For 8 crystals of four elements, we calculated the Poisson's ratio and density with PBE in VASP 6.6.1, and the results are collected below.

```json
[
  {"crystal": "Al2GaAsP2 (Imm2)", "Poisson's ratio": 0.25, "density (g/cm³)": 3.3},
  {"crystal": "BaCaTi2O6 (P4mm)", "Poisson's ratio": 0.29, "density (g/cm³)": 4.7},
  {"crystal": "K5SrCaP3 (I-4m2)", "Poisson's ratio": 0.25, "density (g/cm³)": 2.1},
  {"crystal": "CsKICl (R3m)", "Poisson's ratio": 0.28, "density (g/cm³)": 3.1},
  {"crystal": "AlGaSbAs (R3m)", "Poisson's ratio": 0.24, "density (g/cm³)": 4.6},
  {"crystal": "LiNiIO6 (P312)", "Poisson's ratio": 0.31, "density (g/cm³)": 4.6},
  {"crystal": "Zr2TeSO2 (P2_1)", "Poisson's ratio": 0.34, "density (g/cm³)": 6.0},
  {"crystal": "MgHg2Te2Se (P3m1)", "Poisson's ratio": 0.34, "density (g/cm³)": 6.2}
]
```

Taking only the 3 crystals that contain oxygen, the mean Poisson's ratio is 0.31. For the others it is 0.27. Broadly speaking, crystals whose density is higher mostly have a higher Poisson's ratio too. Comparing AlGaSbAs and CsKICl shows an exception. The density is higher for AlGaSbAs (4.6 g/cm³) than for CsKICl (3.1 g/cm³). The Poisson's ratio, however, is lower for AlGaSbAs (0.24) than for CsKICl (0.28).

Whether all of these crystals can be made is not something these calculations show. Some of them have only ever been modelled.